Calculations with r2SCAN+D3(BJ) in VASP give the band gap and effective electron mass for the 6 sheets that contain tellurium in the table below. The crystal structures used here had been relaxed beforehand with PBE+D3(BJ).

| crystal | form | band gap (eV) | electron mass (mₑ) |
|---|---|---|---|
| As2Te3 | 3 layers | 0.604 | 0.089 |
| Bi2Te3 | 3 layers | 0.650 | 0.096 |
| Bi2Sb4Te3Se6 | 2 layers | 0.747 | 0.112 |
| BiTeCl | 2 layers | 1.329 | 0.182 |
| AlGaIn2Te2Se2 | 2 layers | 1.139 | 0.226 |
| InTe | 2 layers | 1.295 | 0.324 |

The effective electron mass is largest for InTe, at 0.324 mₑ, and smallest for As2Te3, at 0.089 mₑ. Crystals with a larger effective electron mass mostly have a larger band gap as well. AlGaIn2Te2Se2 and BiTeCl go against this. Although AlGaIn2Te2Se2 has the larger effective electron mass of the two (0.226 mₑ and 0.182 mₑ), its band gap of 1.139 eV is smaller than the 1.329 eV of BiTeCl. The 3 crystals that contain bismuth have a mean effective electron mass of 0.130 mₑ, the others one of 0.213 mₑ.